# Calculated outward shift of the neighbours, maximum shift of a host atom and defect formation energy for tantalum vacancies

Each row is one of 12 tantalum vacancies. The columns give the outward shift of the neighbours, maximum shift of a host atom and defect formation energy. These are calculated values, obtained with PET-OMAD-S in UPET 0.3.1.

\begin{tabular}{lrrrrr}
\hline
crystal & crystal structure & defect & mean outward shift of neighbours (Å) & max. shift of a host atom (Å) & defect formation energy (eV) \\
\hline
Ta2Si & antifluorite & Ta vacancy, cell of 23 atoms & -0.054 & 0.05 & 1.464 \\
Hf2Ta3C5 & R-3m & Ta vacancy (site 2 of 2), cell of 29 atoms & 0.024 & 0.06 & 4.994 \\
TaNbP2 & Cm & Ta vacancy (site 1 of 2), cell of 23 atoms & -0.034 & 0.06 & 3.732 \\
HfTa2NbC4 & P2/m & Ta vacancy (site 2 of 2), cell of 31 atoms & 0.021 & 0.07 & 5.644 \\
ZrTa5C6 & P-3m1 & Ta vacancy (site 2 of 3), cell of 35 atoms & 0.016 & 0.08 & 4.733 \\
Ta3V3B4 & P2/m & Ta vacancy (12-fold site), cell of 29 atoms & -0.013 & 0.09 & 3.044 \\
TiTaC & Imma & Ta vacancy, cell of 23 atoms & 0.013 & 0.10 & 4.526 \\
TaSe2 & – & Ta vacancy, sheet, cell of 35 atoms & -0.107 & 0.11 & 0.788 \\
TaSnS2 & P6\_3/mmc & Ta vacancy, cell of 31 atoms & -0.038 & 0.14 & 4.873 \\
ScTaC2 & Pmmn & Ta vacancy, cell of 31 atoms & 0.105 & 0.16 & 9.262 \\
Ta6GeSn & Pm-3 & Ta vacancy, cell of 31 atoms & 0.008 & 0.18 & 2.128 \\
TaC & P6\_3mc & Ta vacancy (site 2 of 2), cell of 31 atoms & 0.180 & 0.48 & 4.164 \\
\hline
\end{tabular}

Crystals with a larger outward shift of the neighbours mostly have a higher defect formation energy as well. There are exceptions. The trend does not hold for the Ta vacancy in Ta6GeSn and the Ta vacancy in TaSnS2. Outward shift of the neighbours: 0.008 Å for the Ta vacancy in Ta6GeSn, −0.038 Å for the Ta vacancy in TaSnS2. Defect formation energy: 2.128 eV for the Ta vacancy in Ta6GeSn, 4.873 eV for the Ta vacancy in TaSnS2. So the Ta vacancy in Ta6GeSn has the larger outward shift of the neighbours, but its defect formation energy is lower.

Only neutral defects are included. The energies assume exchange of atoms with the pure elements.